For 9 crystals of space group P31m that contain carbon, the table reports the maximum zone-centre phonon frequency without LO shift and lattice parameter a as calculated with MACE-MPA-0 in MACE. The formula gives the mean atomic mass directly. It is not an outcome of the calculations.

```
crystal     mean atomic mass (u)  max. phonon at Γ, no LO shift (cm⁻¹)   a (Å)
Li4CS6O                     20.7                                   856  5.6599
Si6GeC5                     25.1                                   700  5.6412
Zr2HfSi3C6                  43.1                                   679  5.9926
HfV2Si3C6                   36.4                                   663  5.5676
Ti5SiC6                     28.3                                   614  6.0980
Ta5SiC6                     83.7                                   566  6.2556
Nb5SiC6                     47.1                                   538  6.2639
GeSn6C5                     70.4                                   486  6.4246
GePb6C5                    114.7                                   403  6.7276
```

In most pairs of crystals, the one with the higher maximum zone-centre phonon frequency without LO shift has the lower mean atomic mass. One exception involves Zr2HfSi3C6 and Ti5SiC6. The maximum zone-centre phonon frequency without LO shift of Zr2HfSi3C6 (679 cm⁻¹) exceeds that of Ti5SiC6 (614 cm⁻¹), while its mean atomic mass (43.1 u) is higher than that of Ti5SiC6 (28.3 u). The mean maximum zone-centre phonon frequency without LO shift is 530 cm⁻¹ for the 3 crystals that contain germanium and 653 cm⁻¹ for all other entries.